Point defects in crystals that contain carbon: defect formation energy and maximum shift of a host atom

Below you will find 9 point defects in crystals that contain carbon, each with its defect formation energy and maximum shift of a host atom as calculated in UPET with PET-OMat-S.

| crystal | crystal structure | defect | defect formation energy (eV) | max. shift of a host atom (Å) |
|---|---|---|---|---|
| Si4SnC5 | P3m1 | Si vacancy (site 3 of 4), cell of 29 atoms | 7.13 | 0.398 |
| Si4Ge3C | R3m | C-on-Si antisite (site 2 of 4), cell of 32 atoms | 1.61 | 0.329 |
| TiAlC2 | R-3m | Ti vacancy, cell of 27 atoms | 7.59 | 0.118 |
| ZrNbC2 | R-3m | Nb vacancy, cell of 27 atoms | 6.12 | 0.099 |
| SiC | zinc blende | Li interstitial, cell of 55 atoms | 1.01 | 0.081 |
| Ti3WC4 | R-3m | C vacancy (next to 3 Ti and 3 W), cell of 31 atoms | 0.04 | 0.061 |
| Hf3TiC4 | Pmmm | Ti-on-Hf antisite (site 2 of 2), cell of 32 atoms | 0.45 | 0.042 |
| Ta3NbC4 | Cmmm | Nb-on-Ta antisite (site 1 of 2), cell of 32 atoms | 0.20 | 0.024 |
| ZrHfC2 | P4/mmm | Zr-on-Hf antisite, cell of 32 atoms | 0.17 | 0.014 |

There is a tendency for a higher defect formation energy to go with a larger maximum shift of a host atom. It is a tendency, not a strict rule. Compare the Nb-on-Ta antisite in Ta3NbC4 with the C vacancy in Ti3WC4: the defect formation energy is 0.20 eV for the Nb-on-Ta antisite in Ta3NbC4 and 0.04 eV for the C vacancy in Ti3WC4, so the Nb-on-Ta antisite in Ta3NbC4 has the higher defect formation energy. Even so, its maximum shift of a host atom of 0.024 Å is smaller than the 0.061 Å of the C vacancy in Ti3WC4. The defect formation energy ranges from 0.04 eV for the C vacancy in Ti3WC4 up to 7.59 eV for the Ti vacancy in TiAlC2. These are neutral defects, with energies given for exchange of atoms with the pure elements.